**Crystals of space group Cmmm: maximum zone-centre phonon frequency without LO shift, minimum optical phonon frequency and mean nearest-neighbour distance**

The maximum zone-centre phonon frequency without LO shift, minimum optical phonon frequency and mean nearest-neighbour distance listed here for 9 crystals of space group Cmmm are calculated values. We obtained them with MACE-MPA-0 in MACE.

| crystal | max. phonon at Γ, no LO shift (cm⁻¹) | min. optical phonon at Γ (cm⁻¹) | mean nearest-neighbour distance (Å) |
|---|---|---|---|
| LaBi2 | 105 | 30 | 3.372 |
| FeIr2Sn3 | 228 | 30 | 2.701 |
| In3Ni2Au | 197 | 51 | 2.690 |
| Ni2PdPt | 246 | 50 | 2.630 |
| MnFe2Ni9 | 274 | 114 | 2.490 |
| NbVS4 | 350 | 43 | 2.357 |
| Zr4CN | 460 | 45 | 2.286 |
| HfSn2Pb3O9 | 746 | -127 | 2.201 |
| Mg5HgO6 | 570 | 70 | 2.124 |

HfSn2Pb3O9 has the highest maximum zone-centre phonon frequency without LO shift in the table, at 746 cm⁻¹. The lowest maximum zone-centre phonon frequency without LO shift belongs to LaBi2, at 105 cm⁻¹. Across the table, a higher maximum zone-centre phonon frequency without LO shift tends to go with a smaller mean nearest-neighbour distance. FeIr2Sn3 and In3Ni2Au go against this tendency. FeIr2Sn3 has the higher maximum zone-centre phonon frequency without LO shift of the two (228 cm⁻¹ against 197 cm⁻¹), yet its mean nearest-neighbour distance (2.701 Å) is larger than that of In3Ni2Au (2.690 Å). In the phonon table, a negative frequency stands for an imaginary one. If you see such a value, the structure is not stable in the form given here.